Results for point defects in crystals that contain strontium: change in volume per atom and gap between filled and empty levels

For 16 point defects in crystals that contain strontium, change in volume per atom and gap between filled and empty levels were calculated with r2SCAN+rVV10 in the unnamed plane-wave code and are given in the table.

```
crystal    crystal structure                      defect  change in volume (%)  gap between filled and empty levels (eV)
SrSc2O4                 Cmcm  Bi-doped, cell of 42 atoms                 2.529                                      2.45
SrAlGaS4              P4/nbm  Sn-doped, cell of 28 atoms                 1.457                                      0.45
Sr3MoO6               P2_1/c   S-doped, cell of 40 atoms                 1.738                                      2.19
SrTaNO2                 C2/m  La-doped, cell of 40 atoms                -0.164                                      0.00
Sr4SnO6                 R-3c  Pb-doped, cell of 44 atoms                 0.910                                      3.16
BaSrTi2O6                R3m  Bi-doped, cell of 40 atoms                 4.623                                      0.00
SrLu2O4                 Cmcm  In-doped, cell of 28 atoms                 0.011                                      0.41
SrCaSb                I4/mmm  Si-doped, cell of 30 atoms                -1.379                                      0.00
SrHBr                 P4/nmm  Cl-doped, cell of 48 atoms                -0.572                                      4.17
SrC2                  I4/mmm  Ba-doped, cell of 24 atoms                 2.703                                      1.90
SrO2                    Cmcm                    12.5% Ba                 2.986                                      2.88
SrTiO3                I4/mcm  Zn-doped, cell of 40 atoms                 0.494                                      0.00
SrCl2               fluorite  Na-doped, cell of 48 atoms                -0.418                                      0.00
SrS3                    Aea2                      25% Lu                -4.863                                      0.24
SrYCuSe3                Cmcm  Pb-doped, cell of 36 atoms                 3.203                                      0.00
SrCuAs              P6_3/mmc  Pd-doped, cell of 24 atoms                 0.852                                      0.00
```

Sorting by change in volume per atom gave no clear order in gap between filled and empty levels.